Calculated density and formation energy (method PET-OMAD-S, code UPET) are tabulated for 17 crystals that contain bismuth.

| crystal | structure | density (g/cm³) | formation energy (eV/atom) |
|---|---|---|---|
| TaNbBi2 | Cm | 12.816 | 0.36 |
| AgPtBi2 | P-3m1 | 12.562 | -0.14 |
| In3Ag3BiSb | Pmm2 | 8.878 | 0.07 |
| AlInBi2 | R-3m | 8.402 | 0.11 |
| CaPb2Bi2 | P-3m1 | 8.386 | -0.24 |
| Cd3Bi2 | Pn-3m | 7.691 | 0.22 |
| La4Bi3Sb | Pm-3m | 7.635 | -0.91 |
| BiSbTe2Se | Imm2 | 7.424 | -0.08 |
| Li2AgBi | F-43m | 7.232 | -0.38 |
| InBiS2 | P-6m2 | 5.840 | -0.12 |
| SnBiSbS4 | I-4m2 | 5.604 | -0.30 |
| Tl2AgBiCl6 | Fm-3m | 5.337 | -0.87 |
| NaBiS2 | Fdd2 | 5.302 | -0.76 |
| Na3BiSe4 | Cmmm | 4.907 | -0.60 |
| Cs2AgBiCl6 | Fm-3m | 4.341 | -1.39 |
| Ca6Bi3Br2Cl | P31m | 4.161 | -1.34 |
| Al4BiP3 | Amm2 | 3.732 | -0.31 |

TaNbBi2 has the highest density in the table (12.816 g/cm³), and Al4BiP3 has the lowest density (3.732 g/cm³). A higher formation energy mostly goes with a higher density. Compare Al4BiP3 and La4Bi3Sb: formation energy -0.31 eV/atom and -0.91 eV/atom, density 3.732 g/cm³ and 7.635 g/cm³. Despite the higher formation energy, Al4BiP3 has the lower density. A further exception: Cd3Bi2 has the higher formation energy (0.22 eV/atom against -0.14 eV/atom for AgPtBi2), yet its density is lower (7.691 g/cm³ against 12.562 g/cm³). Splitting the table into the 3 crystals that contain chlorine and the rest gives mean densities of 4.613 g/cm³ and 7.601 g/cm³.